Computed elastic constant C44 and volume per atom of crystals of space group P-3m1

Listed are 14 crystals of space group P-3m1 with their elastic constant C44 and volume per atom, all calculated with PET-OMat-S as implemented in UPET.

```
crystal      C44 (GPa)  volume per atom (Å³)
WMo3N4             211                10.129
CrWMo2N4           201                 9.746
Ti2VCN2            191                 9.499
ScAl2BiO6          117                11.816
TiNb3Al2Ru6        103                15.062
CrFeSb2             88                18.843
Mn2NiO3             70                10.776
Ni7RuSi4            56                11.227
YTi2Si2             48                20.860
LiCrTe2             40                23.319
Nb4V2C3             38                13.178
In2AuSb3            22                27.385
MgMnTe2             18                25.791
CrAgTe2             12                24.060
```

As a rule, though not strictly, the volume per atom falls as the elastic constant C44 rises in this table. TiNb3Al2Ru6 and Ni7RuSi4 go against this tendency: TiNb3Al2Ru6 has the higher elastic constant C44 (103 GPa against 56 GPa), yet its volume per atom is larger (15.062 Å³ against 11.227 Å³).

WMo3N4 is also an exception: its elastic constant C44 of 211 GPa is higher than the 191 GPa of Ti2VCN2, yet its volume per atom of 10.129 Å³ is larger than that of Ti2VCN2 (9.499 Å³). The volumes per atom span 9.499 Å³ (Ti2VCN2) to 27.385 Å³ (In2AuSb3).

These results do not tell whether each crystal can be prepared, and some of the structures exist only on paper.